**Crystals that contain germanium: mean nearest-neighbour distance and effective electron mass**

This table holds calculated mean nearest-neighbour distance and effective electron mass for 15 crystals that contain germanium. The method was r2SCAN, and the program was GPAW 26.7.0. Calculations of this kind do not establish that all of these crystals can be made. Some exist only on paper.

| crystal | structure | mean nearest-neighbour distance (Å) | electron mass (mₑ) |
|---|---|---|---|
| NaGeI3 | cubic perovskite | 3.164 | 0.069 |
| Ga4SiGeSe2 | I-4 | 2.441 | 0.074 |
| KGeI3 | cubic perovskite | 3.200 | 0.087 |
| Ge2SnTe2Se | P3m1 | 2.821 | 0.237 |
| GeSnSeS | R3m | 2.675 | 0.270 |
| Si3Ge | P3m1 | 2.374 | 0.277 |
| CaGaGeH | P3m1 | 2.094 | 0.278 |
| HfGeO4 | P-4m2 | 1.937 | 0.285 |
| GeO2 | Fd-3m | 1.724 | 0.327 |
| Si3Ge3N8 | C2 | 1.763 | 0.379 |
| GeO2 | P3_121 | 1.754 | 0.409 |
| Ge2SnS6 | C2 | 2.249 | 0.460 |
| HfSiGeO6 | P2 | 1.697 | 0.611 |
| Hf2SiGeO8 | Cmm2 | 1.875 | 0.729 |
| Ru2Ge3 | P-4c2 | 2.410 | 1.910 |

The largest effective electron mass is that of Ru2Ge3, at 1.910 mₑ, and the smallest is that of NaGeI3, at 0.069 mₑ. Broadly, mean nearest-neighbour distance falls as effective electron mass rises. An exception is Ru2Ge3. Its effective electron mass, 1.910 mₑ, is larger than that of GeO2 (Fd-3m), 0.327 mₑ, but its mean nearest-neighbour distance, 2.410 Å, is larger than the 1.724 Å of GeO2 (Fd-3m).